Maximum shift of a host atom and defect formation energy in zirconium interstitials

Calculations with SevenNet-l3i5 in SevenNet 0.13.0 give the maximum shift of a host atom and defect formation energy shown here. The set holds 11 zirconium interstitials.

| crystal | crystal structure | defect | max. shift of a host atom (Å) | defect formation energy (eV) |
|---|---|---|---|---|
| ZrHfO4 | Pc | Zr interstitial, cell of 25 atoms | 0.39 | 4.7 |
| ZrSi2 | Cmcm | Zr interstitial, cell of 31 atoms | 1.93 | 4.6 |
| ZrHf3O8 | Amm2 | Zr interstitial, cell of 25 atoms | 0.26 | 4.6 |
| ZrO2 | P2_1/c | Zr interstitial, cell of 25 atoms | 0.43 | 3.9 |
| Zr | fcc | Zr interstitial, cell of 28 atoms | 0.35 | 3.8 |
| Zr2SN2 | P6_3/mmc | Zr interstitial, cell of 41 atoms | 0.22 | 3.6 |
| ZrC | zinc blende | Zr interstitial, cell of 33 atoms | 0.49 | 3.4 |
| ZrHfTi2O8 | Pmm2 | Zr interstitial, cell of 25 atoms | 0.91 | 2.1 |
| Zr2HfTiO8 | I-4 | Zr interstitial, cell of 25 atoms | 0.52 | 1.8 |
| Zr3TiO8 | I-42m | Zr interstitial, cell of 25 atoms | 0.54 | 1.7 |
| SrZrTeO6 | P312 | Zr interstitial, cell of 28 atoms | 0.39 | −3.9 |

No clear link between maximum shift of a host atom and defect formation energy appears here. Of all the crystals here, the Zr interstitial in ZrSi2 has the largest maximum shift of a host atom. Its value is 1.93 Å. The smallest maximum shift of a host atom is that of the Zr interstitial in Zr2SN2, 0.22 Å.

Neutral defects are considered. Atoms are exchanged with the pure elements when the energies are computed.